Crystals that contain nitrogen: calculated minimum direct gap and density

The table below summarises the minimum direct gap and density of 9 crystals that contain nitrogen. All values were obtained from PBE calculations performed in VASP 6.6.1.

| crystal | minimum direct gap (eV) | density (g/cm³) |
|---|---|---|
| YScAl2N4 (R-3m) | 1.600 | 4.70 |
| Zn2BrN (P3m1) | 0.161 | 4.76 |
| Si5PbN8 (I-4) | 2.209 | 5.00 |
| ZrGe2N4 (R3m) | 0.761 | 5.93 |
| YAl2BN4 (P3m1) | 2.113 | 3.88 |
| Zr3Hf3N4O6 (Cm) | 3.003 | 6.99 |
| ScAlN2 (I4_1/amd) | 1.052 | 4.09 |
| Al2GaInN4 (R3m) | 0.938 | 5.01 |
| ZrSi2N4 (Pm) | 2.256 | 3.88 |

The data provide no clear evidence of a correlation between the density and the minimum direct gap. YScAl2N4 and Zn2BrN have nearly the same density (4.70 g/cm³ and 4.76 g/cm³) but clearly different values of the minimum direct gap (1.600 eV and 0.161 eV). The mean density is 5.60 g/cm³ for the 3 crystals that contain zirconium and 4.57 g/cm³ for all others. These calculations give no indication of whether each crystal can be synthesised, and some of them have so far been proposed only on paper.